# Density of states near the Fermi level and degree of spin polarisation near the Fermi level of crystals of three elements

Each row gives one of 10 crystals of three elements. The columns hold the density of states near the Fermi level and degree of spin polarisation near the Fermi level, as calculated with PBEsol in VASP 6.6.1.

```
crystal   structure  DOS within 0.2 eV of the Fermi level (states/eV per atom)  degree of spin polarisation (%)
HfMnB         P-62m                                                        0.6                             26.2
CoIrRu2       P-6m2                                                        1.0                              1.6
CoNi6Pd        Pmm2                                                        1.6                             78.2
Co2CuAg          Cm                                                        0.9                             63.7
NaMoF6        Fm-3m                                                        1.0                            100.0
LaNi4Cu       P-6m2                                                        1.0                             28.5
Co5RhW2        Amm2                                                        0.7                              9.6
MnZn2Ge2       Imm2                                                        0.4                             22.6
NbCrO4        I-4m2                                                        0.1                             70.1
CrCuTe2       P-4m2                                                        0.5                             99.5
```

The highest degree of spin polarisation near the Fermi level here is 100.0 %, for NaMoF6. The lowest is 1.6 %, for CoIrRu2. No clear link between degree of spin polarisation near the Fermi level and density of states near the Fermi level appears here.